## Point defects in crystals that contain oxygen, computed maximum atomic spin moment, gap between filled and empty levels and outward shift of the neighbours

For 17 point defects in crystals that contain oxygen, the maximum atomic spin moment, gap between filled and empty levels and outward shift of the neighbours were calculated in the unnamed plane-wave code with PBE. The results are tabulated here.

```json
[
  {"crystal": "LaGd3O6", "crystal structure": "Pm", "defect": "O vacancy (site 3 of 6), cell of 29 atoms", "max. spin moment of an atom (μB)": 6.769, "gap between filled and empty levels (eV)": 0.204, "mean outward shift of neighbours (Å)": 0.05},
  {"crystal": "Li4Nb3Mn3Te2O16", "crystal structure": "Cm", "defect": "Li vacancy (site 2 of 4), cell of 27 atoms", "max. spin moment of an atom (μB)": 4.009, "gap between filled and empty levels (eV)": 0.099, "mean outward shift of neighbours (Å)": 0.14},
  {"crystal": "Ti2MnNiO6", "crystal structure": "R3", "defect": "Mn vacancy, cell of 39 atoms", "max. spin moment of an atom (μB)": 3.601, "gap between filled and empty levels (eV)": 0.000, "mean outward shift of neighbours (Å)": 0.10},
  {"crystal": "MnAlO3", "crystal structure": "P-1", "defect": "Al vacancy, cell of 29 atoms", "max. spin moment of an atom (μB)": 3.005, "gap between filled and empty levels (eV)": 0.252, "mean outward shift of neighbours (Å)": 0.21},
  {"crystal": "NaCo5O3F5", "crystal structure": "Cm", "defect": "Co vacancy (next to 4 F and 2 O), cell of 27 atoms", "max. spin moment of an atom (μB)": 2.532, "gap between filled and empty levels (eV)": 0.000, "mean outward shift of neighbours (Å)": 0.13},
  {"crystal": "Li2MgMn3O8", "crystal structure": "R-3m", "defect": "Li vacancy, cell of 55 atoms", "max. spin moment of an atom (μB)": 2.456, "gap between filled and empty levels (eV)": 0.000, "mean outward shift of neighbours (Å)": 0.03},
  {"crystal": "Na2LiRh3O6", "crystal structure": "C2/m", "defect": "Rh-on-Na antisite, cell of 36 atoms", "max. spin moment of an atom (μB)": 1.254, "gap between filled and empty levels (eV)": 0.350, "mean outward shift of neighbours (Å)": -0.03},
  {"crystal": "LuVO4", "crystal structure": "I4_1/amd", "defect": "V vacancy, cell of 35 atoms", "max. spin moment of an atom (μB)": 1.006, "gap between filled and empty levels (eV)": 0.000, "mean outward shift of neighbours (Å)": 0.09},
  {"crystal": "Na2TaNbO6", "crystal structure": "R3", "defect": "Nb vacancy, cell of 39 atoms", "max. spin moment of an atom (μB)": 0.710, "gap between filled and empty levels (eV)": 0.064, "mean outward shift of neighbours (Å)": 0.22},
  {"crystal": "Sc2O3", "crystal structure": "C2/m", "defect": "Sc vacancy (site 1 of 3), cell of 29 atoms", "max. spin moment of an atom (μB)": 0.610, "gap between filled and empty levels (eV)": 0.058, "mean outward shift of neighbours (Å)": 0.16},
  {"crystal": "ZrHf3O8", "crystal structure": "I-42m", "defect": "Hf vacancy (site 2 of 2), cell of 47 atoms", "max. spin moment of an atom (μB)": 0.602, "gap between filled and empty levels (eV)": 0.161, "mean outward shift of neighbours (Å)": 0.12},
  {"crystal": "MgCuO3", "crystal structure": "R-3", "defect": "Mg vacancy, cell of 39 atoms", "max. spin moment of an atom (μB)": 0.483, "gap between filled and empty levels (eV)": 0.000, "mean outward shift of neighbours (Å)": 0.06},
  {"crystal": "ZnCdGeSnO6", "crystal structure": "R3", "defect": "Ge vacancy, cell of 39 atoms", "max. spin moment of an atom (μB)": 0.476, "gap between filled and empty levels (eV)": 0.000, "mean outward shift of neighbours (Å)": 0.54},
  {"crystal": "YAlO3", "crystal structure": "R32", "defect": "Y vacancy, cell of 39 atoms", "max. spin moment of an atom (μB)": 0.376, "gap between filled and empty levels (eV)": 0.057, "mean outward shift of neighbours (Å)": 0.19},
  {"crystal": "Hf2SiSnO8", "crystal structure": "I-4m2", "defect": "Hf vacancy (4-fold site), cell of 47 atoms", "max. spin moment of an atom (μB)": 0.348, "gap between filled and empty levels (eV)": 0.000, "mean outward shift of neighbours (Å)": -0.13},
  {"crystal": "Y2O3", "crystal structure": "Ia-3", "defect": "Y vacancy (site 2 of 2), cell of 39 atoms", "max. spin moment of an atom (μB)": 0.255, "gap between filled and empty levels (eV)": 0.000, "mean outward shift of neighbours (Å)": 0.32},
  {"crystal": "CuAsH2O4", "crystal structure": "Pna2_1", "defect": "H vacancy (site 2 of 2), cell of 31 atoms", "max. spin moment of an atom (μB)": 0.226, "gap between filled and empty levels (eV)": 0.000, "mean outward shift of neighbours (Å)": 0.03}
]
```

The Ge vacancy in ZnCdGeSnO6 has the largest outward shift of the neighbours in the table (0.54 Å), and the Hf vacancy in Hf2SiSnO8 has the smallest outward shift of the neighbours (-0.13 Å). Across these crystals, the maximum atomic spin moment does not follow the outward shift of the neighbours in any clear way.